Crystals that contain tantalum: calculated density, formation energy and mean nearest-neighbour distance

For 19 crystals that contain tantalum, the density, formation energy and mean nearest-neighbour distance were calculated with PBE, using VASP 6.6.1. The results are given in the following table. The mean atomic mass required no calculation of the crystal and was obtained from the formula alone.

```
crystal	structure	density (g/cm³)	formation energy (eV/atom)	mean atomic mass (u)	mean nearest-neighbour distance (Å)
Y2TaNbO8	P-4m2	5.36	-3.173	48.3	2.0257
LaTaO4	R-3m	8.45	-3.064	64.0	2.1433
TiTa2CrO8	Imm2	7.20	-2.692	49.1	1.9911
TaV2SbO10	Pm	5.05	-2.136	40.3	1.8165
ScTaGe2O6	Fm-3m	5.91	-2.000	46.7	2.1598
Zr2TiTaN4	P4/mmm	8.65	-1.502	58.4	2.2374
Zr2HfTa3N6	P-62m	12.10	-1.384	82.3	2.2286
TaNb3C2N2	Pmm2	9.70	-0.852	64.0	2.2173
Ta2Nb4C3N3	P3m1	10.23	-0.849	67.6	2.2060
HfTa3C2N2	P3m1	13.71	-0.673	96.7	2.2659
TaVSiC	R3m	8.70	-0.407	68.0	2.2271
TaNb2Al7Cu	Cm	5.84	-0.268	56.3	2.6910
TaNbRu2	I4/mmm	12.37	-0.252	119.0	2.7554
Ta4Al7Co	Imm2	8.52	-0.234	81.0	2.7183
TaSi7C8	P3m1	4.48	-0.170	29.6	1.9117
TaNbC2	Pm	10.19	-0.158	74.5	2.1571
TaW2	CdI2 type	18.16	-0.081	182.9	2.7814
TaGa6W	C2/m	10.29	0.000	97.9	2.6986
Ta2Sb	P6_3/mmc	13.89	0.261	161.2	2.8130
```

The mean atomic mass and the density tended to rise together: where the mean atomic mass was higher, the density was usually higher as well. A comparison of Ta4Al7Co and TaNb3C2N2 gave a contrary result: Ta4Al7Co had a higher mean atomic mass (81.0 u, against 64.0 u for TaNb3C2N2), but its density was lower (8.52 g/cm³, against 9.70 g/cm³). Although its atoms were heavier, Ta4Al7Co was the less dense of the two because they took up more room, with a volume per atom of 15.8 Å³ against 11.0 Å³ for TaNb3C2N2. The 5 crystals that contain oxygen had a mean density of 6.39 g/cm³, against 10.49 g/cm³ for the others. The highest density in the table was found for TaW2 (18.16 g/cm³), the lowest for TaSi7C8 (4.48 g/cm³). The calculations themselves did not show that all the crystals were attainable, and some were known only as theoretical structures.